Films that contain antimony: band gap, density of states near the Fermi level and mean nearest-neighbour distance

Below, band gap, density of states near the Fermi level and mean nearest-neighbour distance for 7 films that contain antimony. All of it was calculated in the unnamed code at the r2SCAN level.

```
crystal           crystal structure                     film  band gap (eV)  DOS within 0.2 eV of the Fermi level (states/eV per atom)  mean nearest-neighbour distance (Å)
CoSbS(100)                   Pmn2_1                    9.0 Å            0.0                                                        0.6                                2.263
In3SbTe2(100)                  Immm                    8.6 Å            0.0                                                        0.3                                2.919
Cu7Sb2(110)                       –  11 Å, Sb at the surface            0.0                                                        0.3                                2.519
NiSb2(010)                     Pnnm                   12.5 Å            0.0                                                        0.5                                2.508
InPd6Sn2Sb3(100)                  –   8 Å, Sn at the surface            0.0                                                        0.4                                2.693
Y2AlRe2Sb(010)                 Amm2                    8.4 Å            0.0                                                        0.5                                2.685
Ni2SbAs(11-20)                P-6m2                    9.4 Å            0.0                                                        0.6                                2.399
```

Crystals with a higher density of states near the Fermi level tend to have a smaller mean nearest-neighbour distance, though not in every case. The trend fails for InPd6Sn2Sb3(100) and Cu7Sb2(110). InPd6Sn2Sb3(100) leads in density of states near the Fermi level, 0.4 states/eV per atom to 0.3 states/eV per atom, and yet its mean nearest-neighbour distance of 2.693 Å is larger than the 2.519 Å of Cu7Sb2(110). The largest mean nearest-neighbour distance belongs to In3SbTe2(100), at 2.919 Å, and the smallest mean nearest-neighbour distance to CoSbS(100), at 2.263 Å.